Table of ionisation energy, minimum direct gap and electron affinity for films with (010) faces

The table lists 11 films with (010) faces with their ionisation energy, minimum direct gap and electron affinity. All values were calculated with HSE06@PBE in GPAW. Before these calculations, all structures were relaxed with LDA.

```
crystal           crystal structure    film  ionisation energy (eV)  minimum direct gap (eV)  electron affinity (eV)
Ga3AlAs4(010)                    Cm   4.0 Å                   5.969                    2.520                    3.45
GeSnS2(010)                      Cm   5.8 Å                   4.305                    0.802                    3.78
ZrHfO4(010)                      Pc  15.0 Å                   8.238                    5.441                    2.84
AlGa2In2As5(010)                 Cm   8.2 Å                   5.388                    1.859                    3.71
Zn3SeS2(010)                     Cc  17.2 Å                   6.604                    3.379                    3.23
GaAl3As4(010)                    Cm   9.9 Å                   5.758                    2.393                    3.65
MgZn2S3(010)                     Cm  17.2 Å                   6.746                    3.858                    2.89
SnSiO4(010)                    Cmmm   9.6 Å                   8.257                    3.298                    5.05
ZrO2(010)                    P2_1/c  10.4 Å                   4.686                    3.412                    1.27
SiGeSnN4(010)                P2_1/m   6.2 Å                   6.685                    1.806                    4.88
HfO2(010)                    P2_1/c  10.3 Å                   4.740                    3.228                    1.51
```

On the whole, the minimum direct gap is smaller where the electron affinity is larger. This is a tendency, not a law. Not every pair follows this. SnSiO4(010) has an electron affinity of 5.05 eV, and AlGa2In2As5(010) one of 3.71 eV. The minimum direct gap of SnSiO4(010) is larger, however, at 3.298 eV compared with 1.859 eV.